**Computed values for crystals of space group I4/mmm: density, linear thermal expansion coefficient at 300 K and elastic constant C13**

Calculations with PET-OMAD-S in UPET 0.3.1 gave the density, linear thermal expansion coefficient at 300 K and elastic constant C13 of 17 crystals of space group I4/mmm. The table below shows the results.

```
crystal   density (g/cm³)  linear thermal expansion at 300 K (×10⁻⁶/K)  C13 (GPa)
TlPd3               13.52                                        12.84        146
Zr2HfC3              8.74                                         4.41         90
Au2Sn               14.70                                        22.37        100
TaGa3               10.52                                        17.02         68
KRh2P2               5.25                                        16.85         24
MoSi2                6.34                                         7.33         94
TaMo2               12.89                                         5.28        162
TaNi3               12.46                                         9.87        163
CaCo2Ge2             6.46                                        11.41         70
CaPd2P2              6.42                                        14.12         95
W2Mo                16.47                                         5.26        206
Nb2Mo                9.32                                         6.17        124
ZrHf2C3             10.80                                         5.95         83
Al3Ag                4.78                                        26.16         59
V2Sn                 7.94                                         9.59         97
Al3Mo2               5.98                                         8.72         96
TiW2                14.68                                         5.75        161
```

The table shows a tendency. The higher the elastic constant C13, the higher the density, in most cases. Al3Mo2 and TaGa3 are an exception. Al3Mo2 has the higher elastic constant C13 (96 GPa against 68 GPa). Yet its density is lower, at 5.98 g/cm³ against 10.52 g/cm³. Among these crystals, the elastic constant C13 is highest for W2Mo and lowest for KRh2P2. The values are 206 GPa and 24 GPa.